For 12 crystals of three elements, the effective electron mass and minimum direct gap were calculated with PBE, using GPAW, and the results are collected in the table. The structures used here had been relaxed beforehand with a different method, LDA. The mean atomic mass is given for reference and is obtained from the formula alone.

| crystal | structure | mean atomic mass (u) | electron mass (mₑ) | minimum direct gap (eV) |
|---|---|---|---|---|
| Mg3ZnSe4 | P3m1 | 56.77 | 0.16 | 2.05 |
| InBN2 | P3m1 | 38.41 | 0.19 | 0.87 |
| Mg3ZnO4 | P3m1 | 25.29 | 0.31 | 2.19 |
| CdPbTe2 | P3m1 | 143.70 | 0.31 | 1.51 |
| Sn4Se3S5 | R3m | 72.67 | 0.33 | 0.62 |
| CdPbSe2 | P3m1 | 119.39 | 0.34 | 1.72 |
| HfGeO4 | Cmmm | 52.52 | 0.36 | 1.78 |
| LaAgO2 | R-3m | 69.69 | 0.39 | 2.74 |
| Tl2TeCl6 | Fm-3m | 83.23 | 0.45 | 2.44 |
| CsPb2Br5 | I4/mcm | 118.35 | 0.45 | 3.21 |
| KHF2 | I4/mcm | 19.53 | 0.57 | 7.71 |
| ScAlO3 | cubic perovskite | 23.99 | 0.61 | 2.30 |

The minimum direct gap and the effective electron mass move mostly in the same direction: a larger minimum direct gap usually goes with a larger effective electron mass. The tendency does not hold for Mg3ZnSe4 compared with Sn4Se3S5. With 2.05 eV its minimum direct gap is larger than the 0.62 eV of Sn4Se3S5, while its effective electron mass of 0.16 mₑ is smaller than 0.33 mₑ. In the minimum direct gap column, the top value is found for KHF2 and the bottom value for Sn4Se3S5, 7.71 eV and 0.62 eV respectively.